This table gives densities of states near the Fermi level for 12 crystals that contain rubidium. They were computed in CP2K at the PBE level. Structures used here come from an earlier relaxation with PBEsol. The mean atomic mass is not a calculated result but follows from the formula.

| crystal | structure | mean atomic mass (u) | DOS within 0.2 eV of the Fermi level (states/eV per atom) |
|---|---|---|---|
| Rb2GaAuH6 | Fm-3m | 44 | 0.146 |
| RbW2O6 | Fm-3m | 61 | 0.151 |
| Rb2GaAuBr6 | Fm-3m | 92 | 0.175 |
| RbCuAgBr4 | I-4m2 | 82 | 0.191 |
| RbLiCuBr4 | I-4m2 | 68 | 0.402 |
| Rb3TiF6 | I4/mmm | 42 | 0.568 |
| Rb2OsBr3Cl3 | Fmm2 | 79 | 0.571 |
| Rb2KVF6 | Fm-3m | 37 | 0.757 |
| RbHf2PCl6 | P4/mmm | 69 | 1.115 |
| Rb2WCl6 | Fm-3m | 63 | 1.159 |
| RbZr2PCl6 | P4/mmm | 51 | 1.242 |
| RbSn2PCl6 | P4/mmm | 57 | 1.445 |

No clear connection between the density of states near the Fermi level and the mean atomic mass appears in these data. Rb3TiF6 and Rb2OsBr3Cl3 show that a similar density of states near the Fermi level need not mean a similar mean atomic mass. The densities of states near the Fermi level are 0.568 states/eV per atom and 0.571 states/eV per atom, the mean atomic masses 42 u and 79 u.